**Elastic constant C11 and density for a set of crystals of three elements**

Calculations with PET-OMat-S in UPET 0.3.1 give the elastic constant C11 and density for each of the 11 crystals of three elements in the table.

```
crystal           C11 (GPa)  density (g/cm³)
Hf4C3N (Pm-3m)        523.2           12.887
ScInN2 (R-3m)         342.0            6.349
TaNbW2 (F-43m)        330.8           15.606
Ta8Si7C (Fm-3m)       312.2           10.418
Fe2Ni3O5 (R-3m)       258.1            6.182
Hf3Ga2W3 (R32)        216.5           14.362
Mn6SiGe (P4/mmm)      197.2            7.465
GeSnC3 (R3m)          163.1            5.912
ZnRuP2 (R3m)          108.3            4.962
Mg2SbBr (R-3m)         63.4            3.829
Sr3BiP (P-6m2)         33.1            3.849
```

No crystal in the table has a density above that of TaNbW2, which is 15.606 g/cm³, and none has one below that of Mg2SbBr, which is 3.829 g/cm³. Crystals with a higher density tend to have a higher elastic constant C11 as well, though not without exception. The trend does not hold for Hf3Ga2W3 and ScInN2. Although Hf3Ga2W3 has the higher density, 14.362 g/cm³ compared with 6.349 g/cm³, its elastic constant C11 of 216.5 GPa is lower than that of ScInN2, 342.0 GPa. Another case is TaNbW2 against Hf4C3N. With 15.606 g/cm³, TaNbW2 has a higher density than Hf4C3N, which has 12.887 g/cm³. Even so, the elastic constant C11 of TaNbW2, 330.8 GPa, is lower than that of Hf4C3N, 523.2 GPa.